### Films with (11-20) faces: mean nearest-neighbour distance, minimum direct gap, surface energy and ionisation energy

This table covers 8 films with (11-20) faces. For each crystal it gives the mean nearest-neighbour distance, minimum direct gap, surface energy and ionisation energy. The values come from calculations with PBEsol in GPAW 26.7.0.

```
crystal,crystal structure,film,mean nearest-neighbour distance (Å),minimum direct gap (eV),surface energy (J/m²),ionisation energy (eV)
Zn2AsI(11-20),P3m1,4.2 Å,2.4150,2.9,0.229,5.733
ZnS(11-20),wurtzite,5.7 Å,2.2638,2.8,0.521,6.231
BN(11-20),wurtzite,3.8 Å,1.4578,2.7,2.841,6.253
MgZnSe2(11-20),P3m1,6.1 Å,2.4310,2.5,0.428,5.972
ZnCd2Te2S(11-20),P3m1,4.3 Å,2.5078,2.1,0.250,5.545
ZnSiP2(11-20),R3m,3.8 Å,2.1989,1.5,0.582,5.865
AlBSbAs(11-20),P3m1,7.5 Å,2.2447,0.5,0.163,4.545
SiSnC2(11-20),R3m,5.0 Å,1.8413,0.2,1.947,4.832
```

The highest surface energy in the table belongs to BN(11-20), at 2.841 J/m². The lowest belongs to AlBSbAs(11-20), at 0.163 J/m². Compare the mean nearest-neighbour distance with the surface energy. Where the mean nearest-neighbour distance is larger, the surface energy tends to be lower. An exception is MgZnSe2(11-20). Its mean nearest-neighbour distance of 2.4310 Å is larger than the 2.2447 Å of AlBSbAs(11-20). Its surface energy of 0.428 J/m² is higher than the 0.163 J/m² of AlBSbAs(11-20). Group the crystals by whether they contain zinc. There are 5 that do, with a mean surface energy of 0.402 J/m². The others have a mean surface energy of 1.650 J/m².